The table lists effective electron mass and Debye temperature for 12 crystals that contain gallium, calculated with r2SCAN in the unnamed plane-wave code.

| crystal | electron mass (mₑ) | elastic Debye temperature (K) |
|---|---|---|
| Ga3CuAs2Se2 (P-4m2) | 0.046 | 314 |
| AlGa2In3As6 (P31m) | 0.046 | 292 |
| GaInAsP (P-4m2) | 0.061 | 323 |
| AlGaInAs3 (Cm) | 0.069 | 322 |
| Al2GaIn3N6 (P31m) | 0.151 | 518 |
| Ga2CuPS2 (I-4m2) | 0.177 | 395 |
| Al5Ga3Sb4As4 (Cm) | 0.202 | 310 |
| ScAlGa2N4 (P-42m) | 0.271 | 607 |
| LuGa2InO6 (P-3m1) | 0.294 | 491 |
| AlGaO3 (R3c) | 0.352 | 794 |
| Sc4Ga2Ge3O15 (Cc) | 0.474 | 563 |
| ScGaCu2O4 (P-3m1) | 0.495 | 467 |

As a rule, though not without exceptions, the Debye temperature is higher for crystals whose effective electron mass is larger. A departure from this pattern is seen for ScGaCu2O4 and ScAlGa2N4. Their effective electron masses are 0.495 mₑ and 0.271 mₑ, so ScGaCu2O4 has the larger effective electron mass, but the Debye temperatures are 467 K and 607 K, so the Debye temperature of ScGaCu2O4 is lower. The Debye temperature ranges from 292 K for AlGa2In3As6 to 794 K for AlGaO3.

Whether every crystal considered here can be made is not something these calculations can establish, and some exist only on paper.